# The distance to the site's neighbours, substitution energy and change in volume per atom of germanium-doped crystals that contain phosphorus

What follows is a table of 15 germanium-doped crystals that contain phosphorus. The distance to the site's neighbours, substitution energy and change in volume per atom given for each were calculated in the unnamed code with PBEsol.

```
crystal,crystal structure,defect,mean distance to neighbours (Å),substitution energy (eV),change in volume (%)
In4SbAs2P,P3m1,"Ge-doped, cell of 32 atoms",2.60,0.8,0.41
WP2,Cmc2_1,"Ge-doped, cell of 36 atoms",2.27,1.0,0.63
Cu4SnP10,R3m,"Ge-doped, cell of 30 atoms",2.37,1.0,-0.35
AlIn3P4,P-43m,"Ge-doped, cell of 32 atoms",2.44,1.9,0.83
Al2SbP,P-4m2,"Ge-doped, cell of 32 atoms",2.44,0.8,-1.42
Zn2PN3,Cmc2_1,"Ge-doped, cell of 36 atoms",1.84,3.0,1.83
Ga2In5As5P2,R3m,"Ge-doped, cell of 42 atoms",2.54,1.4,0.59
In4CdP4S,R3m,"Ge-doped, cell of 40 atoms",2.42,1.0,-0.46
In4SbAsP2,Cm,"Ge-doped, cell of 32 atoms",2.61,0.7,-1.37
AlP,NiAs type,"Ge-doped, cell of 72 atoms",2.54,1.1,0.27
Zn2Si2As3P,C2,"Ge-doped, cell of 32 atoms",2.39,1.4,0.96
Al4Ga4As5P3,Pm,"Ge-doped, cell of 32 atoms",2.44,1.7,0.86
In3As2P,Pmm2,"Ge-doped, cell of 24 atoms",2.60,1.2,0.73
Ga3InP4,Amm2,"Ge-doped, cell of 32 atoms",2.45,1.3,0.72
CdSiP2,I-42d,"Ge-doped, cell of 32 atoms",2.33,0.5,0.70
```

On the whole, the change in volume per atom is larger where the substitution energy is higher. This is a tendency, not a strict law. One departure from the rule is found in Ge-doped Cu4SnP10, whose substitution energy of 1.0 eV is higher than the 0.5 eV of Ge-doped CdSiP2, while its change in volume per atom of −0.35 % is smaller than the 0.70 % of Ge-doped CdSiP2.

Averaged over the 3 crystals that contain antimony, the substitution energy comes to 0.8 eV, compared with 1.4 eV for the rest. Of all the crystals in the table, Ge-doped Zn2PN3 has the highest substitution energy, 3.0 eV, and Ge-doped CdSiP2 the lowest, 0.5 eV.